## Band gap and volume per atom of crystals that contain bismuth

In this table, 13 crystals that contain bismuth appear with their band gap and volume per atom. None of the numbers were measured. All were calculated with optB88-vdW in CP2K.

```
crystal,structure,band gap (eV),volume per atom (Å³)
LiIn2BiSe2,I-4m2,0.0,31.078
AlGaBi2,I-42d,0.0,33.694
AuBiNF,P3m1,0.6,19.362
RbBiS2,R-3m,1.3,29.590
Bi3SbTe4S2,Cm,0.2,32.758
Sc2AlBi3,P-6m2,0.0,28.322
Ca2TaBiO6,I4/m,2.7,14.326
NaBi,P4/mmm,0.0,29.770
BiSCl,Pnma,1.7,26.824
CuBiSeCl2,Cmcm,0.7,23.917
Ba2Bi2Te5,P-3m1,0.0,40.552
Ga4BiSb3,P-43m,0.0,31.302
Ca3BiN,Pm-3m,0.4,23.711
```

At the top end of the volume per atom range stands Ba2Bi2Te5 with 40.552 Å³. The bottom end is Ca2TaBiO6 with 14.326 Å³. Crystals with a larger band gap mostly have a smaller volume per atom, though not every pair follows this. Not every pair follows this. Bi3SbTe4S2 has a larger band gap than Sc2AlBi3, 0.2 eV against 0.0 eV, yet its volume per atom is larger: 32.758 Å³ against 28.322 Å³. Calculations of this kind do not show whether all of these crystals can be made. Some of them exist only on paper.